Using FLEUR at the PBE level, we calculated the densities of states near the Fermi level of 12 crystals of three elements. The values are listed below. Each crystal structure was first relaxed with PBEsol, and the calculations were then performed on the relaxed structures. The mean atomic mass needs no calculation, since it follows from the formula alone.

| crystal | structure | DOS within 0.2 eV of the Fermi level (states/eV per atom) | mean atomic mass (u) |
|---|---|---|---|
| CdAg2Pb | Heusler | 0.320 | 133.8 |
| La2MgPb | P6_3/mmc | 0.784 | 127.3 |
| CoIr2Ru3 | C2/m | 1.036 | 124.4 |
| AuPd5Sn2 | Amm2 | 0.372 | 120.8 |
| TmNiSb | half-Heusler | 4.500 | 116.5 |
| Ta2WN3 | P-6m2 | 0.368 | 98.0 |
| CoPdGe2 | Pmn2_1 | 0.369 | 77.7 |
| RhIrO4 | Cmmm | 0.508 | 59.9 |
| ZrRu2N3 | I4/mmm | 0.525 | 55.9 |
| NbCrN2 | Pmm2 | 0.459 | 43.2 |
| MgCu3O4 | P4/mmm | 0.729 | 34.9 |
| CoNiB2 | Pmn2_1 | 0.455 | 34.8 |

Of the crystals in the table, TmNiSb has the highest density of states near the Fermi level (4.500 states/eV per atom) and CdAg2Pb the lowest density of states near the Fermi level (0.320 states/eV per atom). Knowing the mean atomic mass of a crystal in this table tells us little about its density of states near the Fermi level.